For 15 films that contain titanium, the work function and density of states near the Fermi level were calculated with PBEsol, using GPAW 26.7.0, and the results are collected in the following table. The geometries were taken from an earlier relaxation carried out with r2SCAN.

\begin{tabular}{lrrrr}
\hline
crystal & crystal structure & film & work function (eV) & DOS within 0.2 eV of the Fermi level (states/eV per atom) \\
\hline
Ti6NO2(11-20) & P-31m & 7.7 Å & 3.4 & 1.3 \\
Ti2Mo3(100) & C2/m & 12.7 Å & 3.5 & 1.2 \\
Ti3MoN2(010) & Imm2 & 8.3 Å & 3.6 & 0.9 \\
Ti2Ta3C5(110) & – & 8 Å, Ti at the surface & 3.7 & 0.4 \\
HfTiSiGe(010) & P2\_1/m & 7.4 Å & 3.9 & 0.6 \\
TiMoC2(10-10) & R-3m & 3.5 Å & 4.0 & 0.6 \\
ZrTi2N3(10-10) & P-3m1 & 10.6 Å & 4.0 & 0.5 \\
TiTa2C3(001) & Immm & 9.3 Å & 4.2 & 0.3 \\
ZrTi2(11-20) & P-6m2 & 7.0 Å & 4.2 & 1.9 \\
TiTaSi4(110) & F222 & 8.3 Å & 4.2 & 0.6 \\
Ti3Sn(0001) & P6\_3/mmc & 4.7 Å & 4.3 & 2.0 \\
TiNbGe4(110) & F222 & 4.3 Å & 4.5 & 0.4 \\
HfTiSi2Ge2(110) & F222 & 6.4 Å & 4.6 & 0.5 \\
Ti2NbWO8(001) & Immm & 3.4 Å & 4.9 & 0.7 \\
TiAu4(100) & I4/m & 9.7 Å & 5.0 & 0.6 \\
\hline
\end{tabular}

No clear relation between the work function and the density of states near the Fermi level can be seen in this table.